**Formation energy and maximum zone-centre phonon frequency without LO shift of crystals of space group Pm**

Each row is one of 14 crystals of space group Pm, and the columns give its formation energy and maximum zone-centre phonon frequency without LO shift as calculated with MACE-MPA-0 using MACE.

| crystal | formation energy (eV/atom) | max. phonon at Γ, no LO shift (cm⁻¹) |
|---|---|---|
| Zr4PtSi3 | -0.95 | 355 |
| CoPtRu2Si4 | -0.63 | 411 |
| Fe3Pd5 | -0.04 | 245 |
| TaCo3Ir3Mo | -0.30 | 220 |
| Zn2Al2GaInO8 | -2.22 | 645 |
| Co2PtIrSi4 | -0.62 | 400 |
| Al3InSb2P2 | -0.28 | 384 |
| HfSiGe2O8 | -2.44 | 831 |
| MgHg3S4 | -0.45 | 302 |
| MgZn2HgO4 | -1.53 | 506 |
| CuSbTe2O8 | -0.96 | 738 |
| AlGa2As2N | -0.31 | 460 |
| CoPtIr2Si4 | -0.66 | 425 |
| Co2Ni2SiGe3 | -0.33 | 333 |

Start with the extremes: the maximum zone-centre phonon frequency without LO shift is highest for HfSiGe2O8, at 831 cm⁻¹, and lowest for TaCo3Ir3Mo, at 220 cm⁻¹. Where the maximum zone-centre phonon frequency without LO shift is higher, the formation energy is usually lower. One pair that goes against it is AlGa2As2N (maximum zone-centre phonon frequency without LO shift 460 cm⁻¹, formation energy -0.31 eV/atom) and Zr4PtSi3 (maximum zone-centre phonon frequency without LO shift 355 cm⁻¹, formation energy -0.95 eV/atom). AlGa2As2N has the higher maximum zone-centre phonon frequency without LO shift, yet its formation energy is higher. Averaged over the 4 crystals that contain oxygen, the maximum zone-centre phonon frequency without LO shift is 680 cm⁻¹. The remaining crystals average 354 cm⁻¹.

Calculations like these do not tell us whether all of these crystals can be made. Some of them exist only on paper.